# Crystals that contain calcium: band gaps

We calculated the band gaps of 10 crystals that contain calcium with optB88-vdW, using SIESTA. The results are shown in the table below. Before these calculations, the crystal structures had been relaxed with PBE. The mean atomic mass is not a result of the calculations. It follows directly from the chemical formula.

| crystal | mean atomic mass (u) | band gap (eV) |
|---|---|---|
| Ca3BAsO3 (P6_3/mmc) | 32 | 2.28 |
| CaLaAlO4 (I4mm) | 39 | 3.08 |
| SrCaH4 (Pmn2_1) | 22 | 3.14 |
| Ca2WMoO8 (C2) | 41 | 3.13 |
| CaCoPdAs2 (I-4m2) | 71 | 0.00 |
| CaCoAgAs2 (I-4m2) | 71 | 0.00 |
| CaSnB2O6 (R-3) | 28 | 3.58 |
| Ca3Zn6Bi2As3P (P31m) | 79 | 0.00 |
| Ca2FeSbO6 (P2_1/m) | 35 | 0.00 |
| CaZn2BiAs (P3m1) | 91 | 0.00 |

Taking the mean band gap over the 5 crystals that contain arsenic gives 0.46 eV. For the remaining crystals, the mean is 2.59 eV. There is a tendency in the table: where the mean atomic mass is higher, the band gap is usually smaller. It is a tendency, not a strict law, so some crystals may not follow it. One exception is given by Ca2WMoO8 and Ca3BAsO3, with values of mean atomic mass of 41 u and 32 u and values of band gap of 3.13 eV and 2.28 eV. Here the crystal with the higher mean atomic mass, Ca2WMoO8, has the larger band gap. Calculations of this kind do not tell us whether all of these crystals can actually be made. Some of them exist only on paper.